We calculated volume per atom, density and net spin moment per atom for 16 crystals of two elements with RPBE, using GPAW 26.7.0, and put the results in the table below. The mean atomic mass follows directly from the chemical formula, so no calculation was needed for it.

```
crystal   structure  mean atomic mass (u)  volume per atom (Å³)  density (g/cm³)  net moment per atom (μB)
FeNi      CsCl type                  57.3                12.010            7.918                     1.790
Co2Cu        P4/mmm                  60.5                14.269            7.037                     1.218
MnHg      CsCl type                 127.8                18.887           11.233                     0.000
Fe3Si         Fm-3m                  48.9                11.359            7.149                     1.306
CeAl4        I4/mmm                  49.6                20.983            3.926                     0.177
MnAu      CsCl type                 126.0                17.059           12.260                     0.000
AlFe3         Fm-3m                  48.6                12.280            6.576                     1.565
Fe3Ge         Fm-3m                  60.0                12.216            8.161                     1.542
Ru3Mo         Fm-3m                  99.8                14.922           11.104                     0.630
FeCo      CsCl type                  57.4                11.912            8.000                     2.288
Fe3Pt    Cu3Au type                  90.7                13.522           11.133                     2.168
GaFe3         Fm-3m                  59.3                12.524            7.864                     1.686
RuMo      CsCl type                  98.5                15.249           10.727                     0.366
Ga2Fe        P4/mmm                  65.1                15.576            6.940                     0.711
MnZn      CsCl type                  60.2                14.411            6.932                     0.000
VPd3     Cu3Au type                  92.6                15.185           10.120                     0.325
```

Crystals with a larger net spin moment per atom mostly have a smaller volume per atom. It doesn't hold for Fe3Pt compared with Fe3Si. Its net spin moment per atom is larger (2.168 μB against 1.306 μB), yet its volume per atom, at 13.522 Å³, is larger than that of Fe3Si, at 11.359 Å³. Compare Ga2Fe with MnZn as well: Ga2Fe has a larger net spin moment per atom, 0.711 μB against 0.000 μB, and still its volume per atom of 15.576 Å³ is larger than the 14.411 Å³ we get for MnZn. Averaged over the 8 crystals that contain iron, net spin moment per atom comes to 1.632 μB. For all the others it's 0.340 μB.